Tabulated volume per atom and density of crystals of two elements

Listed below are 9 crystals of two elements together with their volume per atom and density, as calculated with revPBE+D3(BJ) using VASP. Unlike the other columns, the mean atomic mass is obtained from the formula rather than from the calculations.

| crystal | mean atomic mass (u) | volume per atom (Å³) | density (g/cm³) |
|---|---|---|---|
| WSi2 (I4/mmm) | 80.0 | 13.0 | 10.2 |
| ScRu3 (Cu3Au type) | 87.0 | 14.5 | 10.0 |
| CuO (C2/c) | 39.8 | 10.9 | 6.1 |
| InSe (R3m) | 96.9 | 28.7 | 5.6 |
| MnO (rock salt) | 35.5 | 11.1 | 5.3 |
| ZnS (P6_3mc) | 48.7 | 19.2 | 4.2 |
| AlN (rock salt) | 20.5 | 8.1 | 4.2 |
| BN (wurtzite) | 12.4 | 5.9 | 3.5 |
| BN (P6_3/mmc) | 12.4 | 8.5 | 2.4 |

The volume per atom ranges from 5.9 Å³ for BN (wurtzite) to 28.7 Å³ for InSe. For most pairs of crystals, the one with the higher mean atomic mass also has the larger volume per atom. The trend does not hold for WSi2 and ZnS. Although the mean atomic mass of WSi2 is higher, at 80.0 u compared with 48.7 u, its volume per atom is smaller: 13.0 Å³ against 19.2 Å³. A mean volume per atom of 7.5 Å³ is found for the 3 crystals that contain nitrogen, compared with 16.2 Å³ for the rest.